## Overview of distance to the site's neighbours and substitution energy in platinum-doped crystals

The values below are distance to the site's neighbours and substitution energy of 12 platinum-doped crystals, computed with PBE as implemented in VASP.

<table>
<tr><th>crystal</th><th>crystal structure</th><th>defect</th><th>mean distance to neighbours (Å)</th><th>substitution energy (eV)</th></tr>
<tr><td>KAuCl4</td><td>P2_1/c</td><td>Pt-doped, cell of 24 atoms</td><td>2.284</td><td>0.279</td></tr>
<tr><td>CoNi3Si8</td><td>Pm-3m</td><td>Pt-doped, cell of 24 atoms</td><td>2.461</td><td>0.123</td></tr>
<tr><td>SrCo2As2</td><td>I4/mmm</td><td>Pt-doped, cell of 25 atoms</td><td>2.503</td><td>-0.079</td></tr>
<tr><td>Al3Pd2</td><td>P-3m1</td><td>Pt-doped, cell of 30 atoms</td><td>2.712</td><td>-0.576</td></tr>
<tr><td>Hf2CuSb3</td><td>P-4m2</td><td>Pt-doped, cell of 24 atoms</td><td>2.878</td><td>-1.058</td></tr>
<tr><td>FeAuPd6</td><td>P4/mmm</td><td>Pt-doped, cell of 32 atoms</td><td>2.805</td><td>0.166</td></tr>
<tr><td>Fe</td><td>I4/mmm</td><td>Pt-doped, cell of 32 atoms</td><td>2.555</td><td>0.008</td></tr>
<tr><td>SrCaCu2Sb2</td><td>P-3m1</td><td>Pt-doped, cell of 24 atoms</td><td>2.663</td><td>-0.826</td></tr>
<tr><td>NaCoO2</td><td>P6_3/mmc</td><td>Pt-doped, cell of 32 atoms</td><td>2.044</td><td>2.801</td></tr>
<tr><td>CoSi</td><td>CsCl type</td><td>Pt-doped, cell of 32 atoms</td><td>2.531</td><td>1.142</td></tr>
<tr><td>Na3CuO2</td><td>R-3c</td><td>Pt-doped, cell of 24 atoms</td><td>1.948</td><td>0.889</td></tr>
<tr><td>Pd</td><td>fcc</td><td>Pt-doped, cell of 27 atoms</td><td>2.786</td><td>-0.100</td></tr>
</table>

Of all entries, Pt-doped NaCoO2 has the highest substitution energy, 2.801 eV, and Pt-doped Hf2CuSb3 the lowest, -1.058 eV. Where the distance to the site's neighbours is larger, the substitution energy is usually lower. Against this tendency, Pt-doped FeAuPd6 combines a larger distance to the site's neighbours than Pt-doped SrCo2As2 (2.805 Å against 2.503 Å) with a substitution energy that is higher (0.166 eV against -0.079 eV).

Defect energies are for neutral defects, with atoms exchanged with the pure elements.